Here are 7 crystals of space group Fm-3m. Their effective hole mass and longitudinal speed of sound were calculated with PBEsol in Quantum ESPRESSO.

| crystal | hole mass (mₑ) | longitudinal speed of sound (km/s) |
|---|---|---|
| Li3Sb | 0.279 | 4.518 |
| Li3As | 0.341 | 5.528 |
| Li3P | 0.408 | 7.677 |
| Ba2ZnWO6 | 0.830 | 5.441 |
| Ba2ZrSnO6 | 1.172 | 6.527 |
| Sr6GeO8 | 1.250 | 5.958 |
| Ba2RuH6 | 4.800 | 3.815 |

In this set, the longitudinal speed of sound shows no clear trend with the effective hole mass. Ba2RuH6 tops the table in effective hole mass with 4.800 mₑ, while Li3Sb sits at the bottom with 0.279 mₑ.